**Crystals of space group Pm-3n: density, elastic constant C12 and lattice parameter a**

Here are 12 crystals of space group Pm-3n. We calculated their density, elastic constant C12 and lattice parameter a with MACE-MPA-0, using MACE 0.3.16. One column doesn't come from the calculations: the mean atomic mass. You get that from the formula.

| crystal | density (g/cm³) | mean atomic mass (u) | C12 (GPa) | a (Å) |
|---|---|---|---|---|
| AgMo3 | 10.3 | 98.9 | 199.04 | 5.04 |
| PtW3 | 20.0 | 186.7 | 285.61 | 4.99 |
| NiMo3 | 9.8 | 86.6 | 189.36 | 4.90 |
| Mo3Ge | 9.8 | 90.1 | 190.13 | 4.97 |
| Ta3Ir | 18.0 | 183.8 | 247.25 | 5.14 |
| TiMo3 | 8.8 | 83.9 | 138.38 | 5.02 |
| TcW3 | 17.5 | 162.1 | 239.44 | 4.98 |
| Nb3In | 8.6 | 98.4 | 81.67 | 5.33 |
| Ta3Pt | 17.9 | 184.5 | 210.56 | 5.15 |
| Hf3Pt | 15.4 | 182.6 | 98.72 | 5.40 |
| TaNb3 | 10.2 | 114.9 | 147.30 | 5.31 |
| Nb3Pt | 11.2 | 118.4 | 125.81 | 5.19 |

Put the density next to the elastic constant C12. Mostly, when one goes up, so does the other. The trend isn't perfect. Compare Hf3Pt with Mo3Ge. Density: 15.4 g/cm³ and 9.8 g/cm³. Elastic constant C12: 98.72 GPa and 190.13 GPa. So Hf3Pt has the higher density, but its elastic constant C12 is lower. For the elastic constant C12, the two ends are PtW3 at 285.61 GPa and Nb3In at 81.67 GPa. Now group them. Crystals that contain niobium: 3 of them, mean elastic constant C12 118.26 GPa. All the others: mean elastic constant C12 199.83 GPa.